The table gives band gaps for 7 crystals of three elements, calculated with LDA+SOC in GPAW 26.7.0. Before these calculations, all structures had been relaxed with PBE. The mean atomic mass is not a calculated result but follows from the formula.

| crystal | band gap (eV) | mean atomic mass (u) |
|---|---|---|
| Lu2Zr3Al3 (Amm2) | 0.00 | 88 |
| ScGaN2 (P3m1) | 2.04 | 36 |
| ScInN2 (P3m1) | 1.32 | 47 |
| ScBN2 (P3m1) | 1.94 | 21 |
| SrCdSi3 (I4mm) | 0.00 | 57 |
| ScGa2Au (Heusler) | 0.00 | 95 |
| ScAlN2 (P3m1) | 3.06 | 25 |

As a rule, though not in every case, the crystals with a larger band gap have a lower mean atomic mass. An exception is ScGaN2. Its band gap, 2.04 eV, is larger than that of ScBN2, 1.94 eV, but its mean atomic mass, 36 u, is higher than the 21 u of ScBN2. The band gap averages 2.09 eV among the 4 crystals that contain nitrogen and 0.00 eV among the rest.